Here we have 6 crystals that contain tungsten, and for each one the table lists the maximum zone-centre phonon frequency without LO shift, mean nearest-neighbour distance and minimum optical phonon frequency, which we calculated with r2SCAN in VASP 6.6.1.

| crystal | structure | max. phonon at Γ, no LO shift (cm⁻¹) | mean nearest-neighbour distance (Å) | min. optical phonon at Γ (cm⁻¹) |
|---|---|---|---|---|
| AlW | WC type | 380.5 | 2.7568 | 182 |
| TiW | Cmmm | 240.3 | 2.7438 | 148 |
| W2Mo | Fmmm | 231.3 | 2.7402 | 122 |
| WSi2 | P6_222 | 420.6 | 2.5620 | 161 |
| WAs2 | C2/m | 293.3 | 2.5443 | 120 |
| Ba2CaWO6 | Fm-3m | 843.9 | 2.1754 | -82 |

Among these crystals, AlW has the largest mean nearest-neighbour distance, 2.7568 Å, while Ba2CaWO6 has the smallest, 2.1754 Å. A crystal with a higher minimum optical phonon frequency here usually also has a larger mean nearest-neighbour distance, though it isn't a strict rule. Against the trend, WSi2 has a higher minimum optical phonon frequency than TiW, 161 cm⁻¹ against 148 cm⁻¹, and a mean nearest-neighbour distance that is smaller, 2.5620 Å against 2.7438 Å.

The table lists imaginary phonon frequencies as negative numbers. So wherever a negative value shows up, the structure is not stable in this form.